## Calculated electron affinity and ionisation energy for films with (010) faces

This table collects calculated values for 10 films with (010) faces. The properties shown are electron affinity and ionisation energy, and every value comes from LDA calculations in CP2K 2026.2. These calculations did not relax the structures themselves. The structures had already been relaxed with PBEsol.

| crystal | crystal structure | film | electron affinity (eV) | ionisation energy (eV) |
|---|---|---|---|---|
| ZrO2(010) | P2_1/c | 10.4 Å | 1.77 | 3.92 |
| Ge3SnTe2Se2(010) | Cm | 6.2 Å | 4.31 | 4.86 |
| Al2Ga3Sb4As(010) | Cm | 8.6 Å | 4.18 | 4.88 |
| Ga4InSb2As3(010) | Cm | 6.3 Å | 4.80 | 4.91 |
| Ag2Te(010) | P2_1/c | 6.6 Å | 4.53 | 5.02 |
| La2ScInO6(010) | P2_1/c | 5.7 Å | 2.37 | 5.23 |
| GaCuSeS(010) | Cc | 11.5 Å | 4.34 | 5.33 |
| Ga3AlN4(010) | Cm | 7.9 Å | 4.16 | 6.10 |
| ZnGeN2(010) | P2_1/c | 12.7 Å | 4.55 | 6.18 |
| K3Na2Cl5(010) | Immm | 6.1 Å | 1.74 | 6.56 |

The ionisation energy and the electron affinity show no clear connection in these results. The crystal with the largest electron affinity is Ga4InSb2As3(010) (4.80 eV), and the one with the smallest electron affinity is K3Na2Cl5(010) (1.74 eV).

The 4 crystals that contain gallium have a mean electron affinity of 4.37 eV, while the rest have a mean of 3.21 eV. It is instructive to compare La2ScInO6(010) with GaCuSeS(010). Their ionisation energy is almost the same (5.23 eV and 5.33 eV), yet the electron affinity is 2.37 eV for La2ScInO6(010) and 4.34 eV for GaCuSeS(010).